This entry collects the minimum direct gap, volume per atom and density of 15 crystals that contain tellurium. The values are results of PBE calculations performed with VASP. It is common for PBE to overestimate volumes slightly, which leads to densities a little below the measured values.

```
crystal	minimum direct gap (eV)	volume per atom (Å³)	density (g/cm³)
Mg8Te3SeS4 (P3m1)	1.694	27.4	2.972
Li8Te3O (Pm-3m)	1.660	18.7	3.358
Mg4Te3Se (P3m1)	1.948	32.5	3.575
MgTe (wurtzite)	2.365	34.5	3.660
CaZn3Te4 (Amm2)	1.084	34.8	4.454
LiYTeO (P3m1)	0.640	21.5	4.617
Mg2ZnPbTe4 (R3m)	1.381	36.2	4.767
Cd5TeS4 (I-4m2)	0.473	27.9	4.863
Ga4TeSe2S (Cm)	0.918	25.4	4.872
ScSb3Te3Se3 (Cm)	0.887	33.4	5.126
Cd3Te2Se (Imm2)	0.442	34.0	5.467
Pb5Te2S3 (I-4m2)	0.636	41.1	5.607
ZnPbTe2 (P6_3mc)	0.936	37.9	5.787
Ag6TeSBr2 (C2)	0.426	25.4	6.308
Pb3Te2S (P-3m1)	0.735	32.4	7.759
```

A tendency is apparent: the minimum direct gap is mostly smaller in those crystals where the density is higher. Compare ZnPbTe2 and Cd5TeS4: the density is higher for ZnPbTe2 (5.787 g/cm³ against 4.863 g/cm³), whereas the minimum direct gap of ZnPbTe2 is larger (0.936 eV against 0.473 eV). This does not follow the tendency.